# Density and elastic constant C44 in elemental crystals

For 13 elemental crystals, density and elastic constant C44 were calculated with rev-vdW-DF2, using VASP. The results are collected below.

```
crystal  structure  density (g/cm³)  C44 (GPa)
Ag             fcc            10.42         47
Sn         diamond             5.46         26
C          diamond             3.51        559
Ag             bcc            10.34         61
Au             fcc            18.68         31
Fe             bcc             8.39        114
Be             hcp             1.89        166
Mn             bcc             8.57        132
Ti             fcc             4.70         56
W              bcc            19.30        142
Cu             fcc             9.01         81
As            R-3m             5.67         42
Ni             fcc             9.16        132
```

Across these crystals, the elastic constant C44 varies without a clear dependence on the density. W and Be mark the two ends of the range in density, with 19.30 g/cm³ and 1.89 g/cm³.